Crystals with the Heusler structure that contain copper: elastic constant C11 and Fermi velocity

Below are PBEsol results for 11 crystals with the Heusler structure that contain copper. The calculations were run in Quantum ESPRESSO and give the elastic constant C11 and Fermi velocity of each crystal.

```
crystal  C11 (GPa)  mean Fermi velocity (×10⁵ m/s)
TiTaCu2        190                            2.04
NbAlCu2        192                            3.00
TaGaCu2        194                            3.89
HfInCu2        184                            7.46
HfAlCu2        195                            7.74
Ga2CuIr        176                            7.81
CuAu2Sn        111                            9.22
LiCu2Si        160                           10.71
LiAlCu2        127                           11.06
CdCu2Pb         80                           11.16
MgZnCu2        122                           12.23
```

Of all crystals listed, HfAlCu2 has the highest elastic constant C11 (195 GPa). CdCu2Pb has the lowest elastic constant C11 (80 GPa). There is an inverse tendency between elastic constant C11 and Fermi velocity. Crystals with a higher elastic constant C11 mostly show a lower Fermi velocity. Compare HfAlCu2 with TiTaCu2. The elastic constant C11 is 195 GPa for HfAlCu2 and 190 GPa for TiTaCu2. The Fermi velocity, however, is 7.74 ×10⁵ m/s for HfAlCu2 and 2.04 ×10⁵ m/s for TiTaCu2, so that of HfAlCu2 is higher. In elastic constant C11, NbAlCu2 and HfAlCu2 are almost the same, with 192 GPa and 195 GPa. In Fermi velocity, they differ markedly, with 3.00 ×10⁵ m/s and 7.74 ×10⁵ m/s.